The table below gives Debye temperature and density for 8 crystals of space group P4/mmm, all calculated with MACE-MPA-0 using MACE.

<table>
<tr><th>crystal</th><th>elastic Debye temperature (K)</th><th>density (g/cm³)</th></tr>
<tr><td>Sr3Zr2SnO9</td><td>540.11</td><td>5.412</td></tr>
<tr><td>Ba2TiRuO6</td><td>490.88</td><td>6.487</td></tr>
<tr><td>Co3Cu</td><td>461.16</td><td>8.907</td></tr>
<tr><td>TaW2Mo</td><td>360.17</td><td>16.351</td></tr>
<tr><td>Cd2SO</td><td>298.10</td><td>6.663</td></tr>
<tr><td>YBi2ClO4</td><td>248.11</td><td>7.250</td></tr>
<tr><td>CsMg4As2P</td><td>230.79</td><td>3.170</td></tr>
<tr><td>GeSnPb2Se4</td><td>198.81</td><td>6.849</td></tr>
</table>

Density does not follow Debye temperature in any obvious way in these data. The highest Debye temperature in the table belongs to Sr3Zr2SnO9 (540.11 K), the lowest to GeSnPb2Se4 (198.81 K).